For 10 films with (110) faces, the electron affinity, band gap, surface energy and mean nearest-neighbour distance were calculated with LDA, using the unnamed code, and are collected in the table that follows.

| crystal | crystal structure | film | electron affinity (eV) | band gap (eV) | surface energy (J/m²) | mean nearest-neighbour distance (Å) |
|---|---|---|---|---|---|---|
| CaF2(110) | fluorite | 15.1 Å | 1.07 | 5.957 | 0.809 | 2.2672 |
| K3Sb(110) | Fm-3m | 8.7 Å | 2.89 | 0.187 | 0.359 | 3.3830 |
| AlN(110) | zinc blende | 13.8 Å | 3.15 | 2.708 | 2.610 | 1.8475 |
| PbTe(110) | rock salt | 4.5 Å | 3.87 | 0.967 | 0.330 | 2.9824 |
| InSb(110) | zinc blende | 9.1 Å | 4.06 | 0.676 | 0.511 | 2.7818 |
| GaSb(110) | zinc blende | 4.3 Å | 4.10 | 0.872 | 0.549 | 2.5754 |
| BN(110) | zinc blende | 15.3 Å | 4.50 | 2.432 | 3.476 | 1.5246 |
| SiS2(110) | I-42d | 17.1 Å | 4.59 | 2.241 | 0.823 | 2.0978 |
| TiO2(110) | C2/m | 10.6 Å | 4.80 | 2.813 | 0.864 | 1.8110 |
| AlAgTe2(110) | I-42d | 6.6 Å | 4.99 | 0.598 | 0.387 | 2.5934 |

A larger mean nearest-neighbour distance is generally accompanied by a smaller band gap in this table. Consider, as a counterexample, CaF2(110) and BN(110). The mean nearest-neighbour distance is 2.2672 Å for CaF2(110) and 1.5246 Å for BN(110), whereas the band gap is 5.957 eV and 2.432 eV, so the band gap of CaF2(110) is larger despite its larger mean nearest-neighbour distance. The tendency also fails for PbTe(110) compared with AlAgTe2(110). The mean nearest-neighbour distance of PbTe(110) is larger, 2.9824 Å as opposed to 2.5934 Å, yet PbTe(110) has the larger band gap, 0.967 eV as against 0.598 eV. The largest band gap in the table belongs to CaF2(110) (5.957 eV), the smallest to K3Sb(110) (0.187 eV).